# Computed densities of states near the Fermi level across crystals of three elements

Here we look at 16 crystals of three elements. Their densities of states near the Fermi level were calculated in SIESTA with PBE, and the table below shows the results. All calculations start from structures that were relaxed with LDA in a previous step. Unlike the other columns, the mean atomic mass was not calculated but simply follows from the formula of each crystal.

```json
[
  {"crystal": "LaLu3B", "structure": "Pm-3m", "DOS within 0.2 eV of the Fermi level (states/eV per atom)": 1.20, "mean atomic mass (u)": 134.9},
  {"crystal": "In3Ag2Au", "structure": "Amm2", "DOS within 0.2 eV of the Fermi level (states/eV per atom)": 0.28, "mean atomic mass (u)": 126.2},
  {"crystal": "InAg6Sn", "structure": "P4/mmm", "DOS within 0.2 eV of the Fermi level (states/eV per atom)": 0.29, "mean atomic mass (u)": 110.1},
  {"crystal": "TaNbRu6", "structure": "P4/mmm", "DOS within 0.2 eV of the Fermi level (states/eV per atom)": 1.09, "mean atomic mass (u)": 110.0},
  {"crystal": "ZrHf3Si4", "structure": "Pmm2", "DOS within 0.2 eV of the Fermi level (states/eV per atom)": 0.42, "mean atomic mass (u)": 92.4},
  {"crystal": "In4As3N", "structure": "Pmm2", "DOS within 0.2 eV of the Fermi level (states/eV per atom)": 0.04, "mean atomic mass (u)": 87.3},
  {"crystal": "Ga2GeTe", "structure": "R3m", "DOS within 0.2 eV of the Fermi level (states/eV per atom)": 0.05, "mean atomic mass (u)": 84.9},
  {"crystal": "ZrZn6W", "structure": "P4/mmm", "DOS within 0.2 eV of the Fermi level (states/eV per atom)": 0.29, "mean atomic mass (u)": 83.4},
  {"crystal": "InNiCu", "structure": "P3m1", "DOS within 0.2 eV of the Fermi level (states/eV per atom)": 0.46, "mean atomic mass (u)": 79.0},
  {"crystal": "TiZn6W", "structure": "P4/mmm", "DOS within 0.2 eV of the Fermi level (states/eV per atom)": 0.34, "mean atomic mass (u)": 78.0},
  {"crystal": "NiPtSi2", "structure": "P4mm", "DOS within 0.2 eV of the Fermi level (states/eV per atom)": 0.25, "mean atomic mass (u)": 77.5},
  {"crystal": "Ni3Cu3Sn2", "structure": "Pmm2", "DOS within 0.2 eV of the Fermi level (states/eV per atom)": 0.50, "mean atomic mass (u)": 75.5},
  {"crystal": "Ga3As2N", "structure": "P3m1", "DOS within 0.2 eV of the Fermi level (states/eV per atom)": 0.09, "mean atomic mass (u)": 62.2},
  {"crystal": "LaSc3B", "structure": "Pm-3m", "DOS within 0.2 eV of the Fermi level (states/eV per atom)": 1.39, "mean atomic mass (u)": 56.9},
  {"crystal": "TiMo3C4", "structure": "P3m1", "DOS within 0.2 eV of the Fermi level (states/eV per atom)": 0.48, "mean atomic mass (u)": 48.0},
  {"crystal": "Si2Ge3C", "structure": "Imm2", "DOS within 0.2 eV of the Fermi level (states/eV per atom)": 0.05, "mean atomic mass (u)": 47.7}
]
```

Knowing the mean atomic mass of a crystal here tells you little about its density of states near the Fermi level, since the two show no clear connection. As for the density of states near the Fermi level, the two ends of the range are marked by LaSc3B with 1.39 states/eV per atom and by In4As3N with 0.04 states/eV per atom.